For 6 crystals that contain chromium, we calculated the density and volume per atom with PBEsol, using GPAW 26.7.0, and collect the results in the following table. The mean atomic mass is given for reference. It depends only on the formula and was not computed.

```
crystal,structure,density (g/cm³),mean atomic mass (u),volume per atom (Å³)
TiCrCuTe4,Ima2,6.5,96,24.4
CrSb2,Pnn2,7.5,99,21.8
Cr3Ag2TeSe5S,P31m,6.9,77,18.6
CrWO6,P4/mmm,5.4,41,12.8
NbCrTe2O10,P4,5.2,40,12.7
Cr3Ru3P2,Pm,8.7,65,12.4
```

In most cases, a higher mean atomic mass goes together with a larger volume per atom. CrSb2 is an exception to this trend: its mean atomic mass is higher than that of TiCrCuTe4 (99 u against 96 u), yet its volume per atom is smaller (21.8 Å³ against 24.4 Å³). Of all entries, TiCrCuTe4 shows the largest volume per atom, at 24.4 Å³, while Cr3Ru3P2 shows the smallest volume per atom, at 12.4 Å³.